Below are the minimum direct gap, surface energy and ionisation energy for 10 films that contain phosphorus. I computed every value with r2SCAN in VASP.

```
crystal             crystal structure    film  minimum direct gap (eV)  surface energy (J/m²)  ionisation energy (eV)
SrCaCu2P2(11-20)                P-3m1   4.0 Å                     1.23                  1.041                     3.5
AlGa4As4P(100)                   Imm2   6.0 Å                     0.84                  0.837                     5.4
Ga2In3P5(100)                   I-4m2   6.0 Å                     1.11                  0.821                     5.4
GaIn2AsP2(010)                     Cc   6.2 Å                     1.15                  0.724                     5.5
Al3Ga3Sb2As3P(010)                 Cm  12.3 Å                     1.41                  0.671                     5.2
GaBP2(11-20)                      R3m   3.5 Å                     1.84                  0.551                     5.9
Ga2SbP(11-20)                    P3m1   4.1 Å                     1.83                  0.420                     5.5
Ba2TlPCl2(11-20)                P-6m2   8.9 Å                     0.70                  0.402                     2.8
SrCaPCl(110)                   P4/mmm  15.2 Å                     0.93                  0.335                     3.4
Mg4PBr5(10-10)                  P-62m   6.8 Å                     3.28                  0.140                     5.9
```

The minimum direct gap and the ionisation energy tend to rise together in this table, although a few rows break the pattern. I note SrCaCu2P2(11-20) as an exception. Against AlGa4As4P(100), it has the larger minimum direct gap (1.23 eV against 0.84 eV), while its ionisation energy is lower (3.5 eV against 5.4 eV). I get the smallest minimum direct gap for Ba2TlPCl2(11-20) (0.70 eV) and the largest minimum direct gap for Mg4PBr5(10-10) (3.28 eV).